Crystals of four elements: density of states near the Fermi level, net spin moment per atom and formation energy

Below are the density of states near the Fermi level, net spin moment per atom and formation energy of 8 crystals of four elements. They were calculated, not measured. The method was LDA, and the program was VASP 6.6.1.

```
crystal	structure	DOS within 0.2 eV of the Fermi level (states/eV per atom)	net moment per atom (μB)	formation energy (eV/atom)
VCu2BrN2	P-6m2	0.863	0.021	-0.273
Mn2CrGaN	P4/mmm	1.001	0.370	-0.479
TiFeNi4Pt2	Pmmm	0.684	0.587	-0.402
MnAlAgPt	F-43m	0.504	0.906	-0.249
MnCoAgSn	F-43m	0.810	0.968	0.271
Fe2NiPdPt2	Cm	0.983	1.192	-0.094
MnFeCo3Pd3	Pmmm	1.313	1.224	0.101
Fe3CoNiPd	P4mm	1.101	1.756	0.117
```

Crystals with a larger net spin moment per atom mostly have a higher formation energy as well. An exception appears with MnFeCo3Pd3 and MnCoAgSn. With 1.224 μB, MnFeCo3Pd3 has the larger net spin moment per atom, while MnCoAgSn has 0.968 μB. The formation energy of MnFeCo3Pd3, 0.101 eV/atom, is lower than the 0.271 eV/atom of MnCoAgSn. The mean net spin moment per atom is 1.391 μB for the 3 crystals that contain palladium. For the rest it is 0.570 μB. No crystal in the table exceeds the net spin moment per atom of Fe3CoNiPd, which is 1.756 μB. None falls below that of VCu2BrN2, which is 0.021 μB.